This table covers 15 crystals of space group Pmm2 that contain nitrogen. Their lattice parameter a and formation energy come from MACE-MPA-0 calculations run in MACE. No calculation enters the mean atomic mass, which the formula alone fixes.

```
crystal     a (Å)  mean atomic mass (u)  formation energy (eV/atom)
CrMoN2       2.76                 43.99                       -0.39
WMoN2        2.82                 76.95                       -0.33
Nb2CN        2.89                 52.96                       -0.62
HfNb2VN4     3.02                 58.91                       -1.17
Ti2CN        3.03                 30.44                       -1.37
ZrTiCr2N4    3.06                 37.39                       -1.06
Ta2NbAlCN3   3.06                 66.98                       -0.79
HfTi2NbN4    3.10                 52.89                       -1.58
LuSc6AlN8    3.18                 36.48                       -1.81
ZrHf2TiN4    3.19                 69.01                       -1.77
YSc6AlN8     3.19                 31.11                       -1.76
YSc6GaN8     3.21                 33.78                       -1.64
YSc6InN8     3.25                 36.59                       -1.62
AlIn5N6      3.48                 57.09                       -0.17
In4SbAsN2    3.85                 85.50                        0.13
```

The largest lattice parameter a in the table belongs to In4SbAsN2, at 3.85 Å, and the smallest to CrMoN2, at 2.76 Å. Sorting by the lattice parameter a leaves the formation energy without a clear pattern. Ta2NbAlCN3 and HfTi2NbN4 have nearly the same lattice parameter a, 3.06 Å and 3.10 Å, but clearly different formation energies: -0.79 eV/atom and -1.58 eV/atom. Averaged over the 3 crystals that contain indium, the lattice parameter a is 3.53 Å, against 3.04 Å for the rest. In the series YSc6AlN8 3.19 Å, YSc6GaN8 3.21 Å, YSc6InN8 3.25 Å, one element moves down a group, and the lattice parameter a rises at each step.